Distance to the site's neighbours and change in volume per atom of point defects in crystals that contain silicon

Each row of the table belongs to one of 8 point defects in crystals that contain silicon and shows its distance to the site's neighbours and change in volume per atom, as UPET calculates them with PET-MAD-S 1.6.

| crystal | crystal structure | defect | mean distance to neighbours (Å) | change in volume (%) |
|---|---|---|---|---|
| Ti3NbSi4 | Pmmm | 8.33% Hf, +1% biaxial strain in the (001) plane | 2.85 | 0.450 |
| YIr2Si2 | P4/nmm | Zr-doped, cell of 30 atoms | 3.14 | −0.925 |
| SiGe | Cm | 10% Bi | 2.67 | 3.782 |
| Si | diamond | 1.85% P | 2.35 | −0.409 |
| Si7Ge3 | Cm | 11.1% In | 2.55 | 1.637 |
| Si5Pb | P3m1 | Sb-doped, cell of 24 atoms | 2.58 | −0.969 |
| SnGeSiC | R3m | Bi-doped, cell of 32 atoms | 2.55 | 2.953 |
| Ti4Ni4Si3Ge | Pm | 12.5% Sc | 2.76 | 1.567 |

Knowing the distance to the site's neighbours of a crystal in this table tells us little about its change in volume per atom. Of all entries, SiGe with 10% Bi has the largest change in volume per atom, at 3.782 %, and Sb-doped Si5Pb the smallest change in volume per atom, at −0.969 %.